# Mean nearest-neighbour distance and density of crystals of space group P-6m2

Below are mean nearest-neighbour distance and density of 16 crystals of space group P-6m2. None of the values is measured. They were computed in VASP 6.6.1 with PBEsol. The formula determines the mean atomic mass. No calculation was involved.

| crystal | mean nearest-neighbour distance (Å) | mean atomic mass (u) | density (g/cm³) |
|---|---|---|---|
| MnFe3 | 2.385 | 55.62 | 9.32 |
| Ru3Si2 | 2.412 | 71.88 | 8.28 |
| SrSn2PbO6 | 2.234 | 62.82 | 6.95 |
| BaLiP | 2.809 | 58.41 | 3.93 |
| Ni3Cu3Sn2 | 2.561 | 75.52 | 9.60 |
| Sc2CO | 2.177 | 29.48 | 3.56 |
| Na3Li3Sb2 | 2.923 | 41.66 | 2.83 |
| Ag4Bi3Sb | 2.848 | 147.52 | 10.07 |
| Ca3TiAs2C | 2.597 | 47.14 | 3.51 |
| TaVBe2C2 | 1.960 | 45.66 | 8.92 |
| NbW2CN2 | 2.186 | 83.44 | 13.42 |
| BaAgBi | 3.105 | 151.39 | 7.69 |
| Ir3Ru7 | 2.637 | 128.42 | 15.73 |
| ScTaInC | 2.416 | 88.18 | 8.98 |
| Pt4GeSn | 2.638 | 161.94 | 16.77 |
| TiTa2CN2 | 2.193 | 74.97 | 11.81 |

The density spans from 2.83 g/cm³ for Na3Li3Sb2 to 16.77 g/cm³ for Pt4GeSn. The trend is positive. A higher mean atomic mass usually comes with a higher density. BaAgBi goes against this trend. Its mean atomic mass is higher than that of TiTa2CN2, 151.39 u against 74.97 u. Yet its density is lower, 7.69 g/cm³ against 11.81 g/cm³. The atoms of BaAgBi are heavier on average. Still, BaAgBi is the less dense of the two. Its atoms take up more room: 32.7 Å³ per atom against 10.5 Å³ for TiTa2CN2. Density is mean atomic mass over volume per atom. The larger volume therefore explains the result.